Films that contain magnesium: band gap, electron affinity and surface energy

The table lists band gap, electron affinity and surface energy for 11 films that contain magnesium. All values were calculated with PBEsol in GPAW 26.7.0.

```
crystal,crystal structure,film,band gap (eV),electron affinity (eV),surface energy (J/m²)
MgGeAsP(11-20),R3m,8.0 Å,0.354,4.483,0.4
MgHgTeSe(11-20),P3m1,6.7 Å,1.569,4.126,0.3
MgCdSe2(11-20),P3m1,8.5 Å,2.024,4.012,0.4
Mg2AsCl(11-20),R3m,10.9 Å,0.741,3.799,0.0
Mg2Cd3Te3Se2(010),Cm,6.7 Å,1.840,3.680,0.4
Mg2SnO4(010),Pbam,9.8 Å,3.065,3.647,1.1
MgSiO3(001),C2/m,11.0 Å,2.750,3.401,1.6
MgSnPbSe3(11-20),P3m1,4.1 Å,1.861,3.275,0.2
MgSiN2(110),I-42d,4.9 Å,2.034,3.010,2.2
MgO(110),rock salt,17.9 Å,2.211,2.472,2.3
Sr2MgH6(10-10),P-3m1,9.4 Å,1.553,1.239,0.7
```

Crystals with a larger band gap mostly have a higher surface energy as well. The tendency does not always hold. For MgSnPbSe3(11-20), the band gap is larger than for MgGeAsP(11-20) (1.861 eV against 0.354 eV), and still its surface energy is lower (0.2 J/m² against 0.4 J/m²). Nearly equal band gap (2.024 eV for MgCdSe2(11-20), 2.034 eV for MgSiN2(110)) comes here with clearly different surface energy, 0.4 J/m² against 2.2 J/m². Averaged over the 3 crystals that contain oxygen, the surface energy comes to 1.7 J/m². Over the others it comes to 0.6 J/m².